Below are 15 crystals that contain tantalum with their density and volume per atom. The values were calculated with PBEsol, using SIESTA 5.4.2. The mean atomic mass in the table is not a calculated result. It follows from the formula.

| crystal | structure | density (g/cm³) | volume per atom (Å³) | mean atomic mass (u) |
|---|---|---|---|---|
| TaBi | I4_1md | 14.3 | 22.6 | 195.0 |
| TaNbBi2 | C2 | 12.6 | 22.7 | 173.0 |
| TaVRe | Imma | 15.0 | 15.4 | 139.4 |
| TaV2W3 | Cmmm | 15.2 | 15.2 | 139.1 |
| TaNbWMo3 | Cmm2 | 12.8 | 16.1 | 124.3 |
| TaNbAlMo3 | Cmm2 | 10.2 | 16.0 | 98.1 |
| TaC | P6_3mc | 11.6 | 13.8 | 96.5 |
| HfTaNi6 | P-6m2 | 12.2 | 12.1 | 88.9 |
| Ta3AlCo8 | C2/m | 12.1 | 11.9 | 86.8 |
| Ta4Nb4SiCN4 | C222 | 11.0 | 12.8 | 85.1 |
| TaNbC2 | C2/m | 11.2 | 11.0 | 74.5 |
| TiTaSi3Ge | C222 | 7.4 | 14.5 | 64.3 |
| TaNb5C5 | Cm | 8.9 | 12.0 | 64.1 |
| CaLi2Ta2O7 | I4/mmm | 6.3 | 11.6 | 44.0 |
| K3Ta3B2O12 | P-62m | 5.5 | 13.1 | 43.7 |

TaNbBi2 has the largest volume per atom in the table (22.7 Å³). The smallest volume per atom belongs to TaNbC2 (11.0 Å³). There is a tendency for the volume per atom to be larger in crystals whose mean atomic mass is higher. Not every pair follows the tendency. HfTaNi6 has a higher mean atomic mass than TiTaSi3Ge (88.9 u against 64.3 u), yet its volume per atom of 12.1 Å³ is smaller than the 14.5 Å³ of TiTaSi3Ge. Split the table by whether the crystals contain carbon: the 4 that do average 12.4 Å³ in volume per atom, the others 15.6 Å³.